**A comparison of density of states near the Fermi level, volume per atom, formation energy and density across crystals of space group P2_13**

Listed below are 10 crystals of space group P2_13, each with its density of states near the Fermi level, volume per atom, formation energy and density, all calculated with PBEsol as implemented in GPAW 26.7.0.

| crystal | DOS within 0.2 eV of the Fermi level (states/eV per atom) | volume per atom (Å³) | formation energy (eV/atom) | density (g/cm³) |
|---|---|---|---|---|
| GaPt | 0.2 | 14.81 | -0.6854 | 14.8 |
| RhGe | 0.3 | 14.39 | -0.5573 | 10.1 |
| NiSi | 0.3 | 11.21 | -0.4902 | 6.4 |
| PdSi | 0.3 | 14.09 | -0.4473 | 7.9 |
| MoSi | 0.7 | 14.17 | -0.4265 | 7.3 |
| PtGe | 0.3 | 16.06 | -0.3341 | 13.8 |
| FeGe | 0.8 | 12.25 | -0.2030 | 8.7 |
| MoGe | 0.7 | 15.10 | -0.1960 | 9.3 |
| MnGe | 0.7 | 12.87 | -0.1805 | 8.2 |
| WGe | 0.6 | 15.20 | 0.0377 | 14.0 |

In general, the volume per atom increases with the density, although the correspondence is not strict. One departure concerns FeGe and MoSi. With a density of 8.7 g/cm³, FeGe exceeds MoSi (7.3 g/cm³), while its volume per atom, at 12.25 Å³, is smaller than that of MoSi, at 14.17 Å³. The relation used throughout is that density equals mean atomic mass divided by volume per atom, where a mass in u and a volume in Å³ give g/cm³ after multiplication by 1.6605. A mean density of 7.2 g/cm³ is found for the 3 crystals that contain silicon, as against 11.3 g/cm³ for the rest of the table. The density is highest for GaPt, at 14.8 g/cm³, and lowest for NiSi, at 6.4 g/cm³.